### Maximum gap near the Fermi level and maximum shift of a host atom calculated for point defects in crystals that contain silicon

Quantum ESPRESSO calculations at the LDA level were carried out for 9 point defects in crystals that contain silicon, and the resulting maximum gap near the Fermi level and maximum shift of a host atom are tabulated below.

```
crystal    crystal structure                                     defect  max. gap near the Fermi level (eV)  max. shift of a host atom (Å)
SnSiO4                  Cmmm               Si vacancy, cell of 23 atoms                                 2.5                           0.35
Si2GeN4                  R3m  N vacancy (site 3 of 4), cell of 27 atoms                                 1.5                           0.05
Na4SiGeO6                 Cm  O vacancy (site 3 of 8), cell of 23 atoms                                 3.4                           0.35
ZrHfSi2O8              I-4m2  O vacancy (site 2 of 2), cell of 35 atoms                                 2.9                           0.23
SiC                   P6_3mc  C vacancy (site 1 of 2), cell of 31 atoms                                 0.9                           0.06
ZrSi5N8                  I-4           O interstitial, cell of 29 atoms                                 3.1                           0.49
SiO2                P4_12_12               Si vacancy, cell of 23 atoms                                 3.6                           0.60
Si3N4                 P6_3/m  N vacancy (site 1 of 2), cell of 27 atoms                                 2.4                           0.09
Si2CO6                    C2         Si-on-C antisite, cell of 36 atoms                                 6.3                           0.23
```

Of all entries, the maximum gap near the Fermi level is largest for the Si-on-C antisite in Si2CO6 (6.3 eV) and smallest for the C vacancy in SiC (0.9 eV). The maximum gap near the Fermi level is mostly larger where the maximum shift of a host atom is larger. An exception is formed by the O interstitial in ZrSi5N8 and the Si-on-C antisite in Si2CO6: the maximum shift of a host atom of the O interstitial in ZrSi5N8 (0.49 Å) is larger than that of the Si-on-C antisite in Si2CO6 (0.23 Å), yet its maximum gap near the Fermi level (3.1 eV) is smaller than that of the Si-on-C antisite in Si2CO6 (6.3 eV). For the 5 crystals that contain oxygen, the maximum gap near the Fermi level averages 3.7 eV, whereas the remaining crystals average 2.0 eV.